**Crystals that contain hafnium: minimum direct gap and effective hole mass**

Below are 6 crystals that contain hafnium with their minimum direct gap and effective hole mass. The values come from GLLB-SC calculations in GPAW. The crystal structures had previously been relaxed with PBE.

```
crystal,minimum direct gap (eV),hole mass (mₑ)
HfPtGe (half-Heusler),1.44,0.3
ZrHf2SiO8 (Cm),6.68,3.3
HfSi5C6 (P3m1),2.26,0.7
ZrHfO4 (Cmmm),6.59,2.4
HfTl2As2S6 (P-3),2.95,0.6
Li2HfWO6 (R3),5.28,3.3
```

There is a general tendency for the effective hole mass to increase with the minimum direct gap. Compare ZrHfO4 with Li2HfWO6: the minimum direct gap is 6.59 eV and 5.28 eV respectively, so ZrHfO4 has the larger minimum direct gap, yet its effective hole mass is smaller (2.4 mₑ against 3.3 mₑ). Bear in mind that some of these crystals exist only on paper, and calculations like these cannot tell whether all of them can be made.